For 14 crystals of space group P4/mmm I give here the Poisson's ratio, Grüneisen parameter, longitudinal speed of sound and shear modulus. The values come from my own calculations with PET-OMAD-S, run in UPET 0.3.1.

| crystal | Poisson's ratio | Grüneisen parameter at 300 K | longitudinal speed of sound (km/s) | shear modulus (GPa) |
|---|---|---|---|---|
| RbKCl2 | 0.272 | 1.624 | 3.396 | 9 |
| LaSn2Pb | 0.371 | 1.566 | 2.895 | 15 |
| La2AsP | 0.401 | 0.897 | 4.149 | 16 |
| Sr2TeS | 0.257 | 1.993 | 4.270 | 26 |
| YScSb2 | 0.271 | 1.704 | 4.353 | 35 |
| CaMgS2 | 0.229 | 1.882 | 6.875 | 44 |
| Sc2SbP | 0.273 | 1.507 | 5.580 | 46 |
| SrCa2SbN | 0.165 | 1.524 | 5.306 | 48 |
| Ti2RuMo | 0.362 | 1.672 | 5.594 | 56 |
| LuTiH4 | 0.265 | 1.111 | 4.921 | 58 |
| MgZnO2 | 0.261 | 2.089 | 7.647 | 100 |
| MnFe | 0.266 | 2.224 | 7.296 | 155 |
| HfTiCN | 0.218 | 1.934 | 7.076 | 176 |
| RhIr | 0.234 | 2.284 | 5.917 | 217 |

Where one crystal has a higher shear modulus than another, its longitudinal speed of sound is usually higher too. The longitudinal speed of sound of LuTiH4 is lower than that of CaMgS2 (4.921 km/s against 6.875 km/s), even though LuTiH4 has the higher shear modulus (58 GPa against 44 GPa). I find the highest shear modulus for RhIr and the lowest for RbKCl2, at 217 GPa and 9 GPa respectively.